For 18 crystals that contain yttrium, the table gives the volume per atom, formation energy and minimum direct gap as calculated with r2SCAN. The calculations were run in GPAW. The mean atomic mass follows from the formula of each crystal, so it is known before any calculation is run.

```
crystal     structure  mean atomic mass (u)  volume per atom (Å³)  formation energy (eV/atom)  minimum direct gap (eV)
CsNaYTlCl6      F-43m                 66.19                30.045                     -2.2171                     4.84
YGaP2            P3m1                 55.14                25.832                     -0.7443                     1.38
YAlP2            P3m1                 44.46                25.655                     -0.8941                     1.96
YVNi2Sn2          R3m                 82.44                18.884                     -0.4460                     0.84
YN          rock salt                 51.46                14.619                     -1.9862                     0.99
Y3CF5           P-62m                 41.52                14.414                     -3.1495                     1.65
Y2In3N5          Immm                 59.23                13.447                     -0.7346                     0.79
Y2ScInN4         P2/m                 49.20                13.295                     -1.4802                     1.21
YVO4         I4_1/amd                 33.97                13.273                     -3.2844                     3.33
YOF              R-3m                 41.30                12.972                     -4.2318                     5.52
YScInN3          I4mm                 48.45                12.951                     -1.3085                     1.09
YInSi2O7           C2                 33.81                12.499                     -2.9637                     4.40
YScSi2O7           C2                 27.46                12.206                     -3.4392                     5.54
LaYAl2O6           R3                 37.78                11.813                     -3.3244                     4.78
YAlO3        P6_3/mmc                 32.78                11.756                     -3.5284                     4.74
YTaO4           P-4m2                 55.64                11.377                     -3.3302                     3.31
LuYAl2O6           R3                 41.38                11.189                     -3.3810                     4.98
YAl3N4          Pm-3m                 28.23                10.365                     -1.0799                     2.16
```

At -0.4460 eV/atom, the formation energy of YVNi2Sn2 is the highest in this set, while YOF has the lowest formation energy, -4.2318 eV/atom. In this table, a higher formation energy mostly goes along with a smaller minimum direct gap. One exception is CsNaYTlCl6 compared with YTaO4: its formation energy is higher, -2.2171 eV/atom against -3.3302 eV/atom, but its minimum direct gap of 4.84 eV is larger than the 3.31 eV of YTaO4. Another case that does not follow the tendency is YAlP2 compared with YN. With -0.8941 eV/atom, YAlP2 has the higher formation energy of the two, against -1.9862 eV/atom for YN, but its minimum direct gap of 1.96 eV is larger than the 0.99 eV found for YN. The 8 crystals that contain oxygen have a mean formation energy of -3.4354 eV/atom, against -1.4040 eV/atom for the rest.